Calculations with PBEsol in Quantum ESPRESSO gave the density and degree of spin polarisation near the Fermi level of 13 crystals that contain iron, which are listed here.

| crystal | structure | density (g/cm³) | degree of spin polarisation (%) |
|---|---|---|---|
| MnFe2Co2 | Fmmm | 8.6 | 8.97 |
| Nb2CrFe | P4/mmm | 8.7 | 11.97 |
| Ti4FeNiIr2 | R-3m | 10.4 | 17.87 |
| MnFeNi5Pt | Pmm2 | 10.9 | 26.46 |
| MnFeNi5Pd | P4/mmm | 9.3 | 37.59 |
| MnFeCoNi | P2/m | 9.2 | 40.70 |
| Fe2CoCu3Pt2 | Pmm2 | 12.7 | 62.20 |
| CdFeO2 | P4/mmm | 7.3 | 63.84 |
| FeCo3 | Pmmm | 9.1 | 64.00 |
| FeNi6Pt | P4/mmm | 11.2 | 65.49 |
| FeCo5 | P2/m | 9.2 | 69.10 |
| FeNi3 | Cmmm | 9.1 | 69.35 |
| VFeO3 | R3c | 5.3 | 99.86 |

- Of the crystals listed, VFeO3 has the highest degree of spin polarisation near the Fermi level (99.86 %) and MnFe2Co2 the lowest degree of spin polarisation near the Fermi level (8.97 %).
- The density and the degree of spin polarisation near the Fermi level show no clear relation in this table.
- For the 4 crystals that contain manganese, the mean degree of spin polarisation near the Fermi level is 28.43 %. For the remaining crystals it is 58.19 %.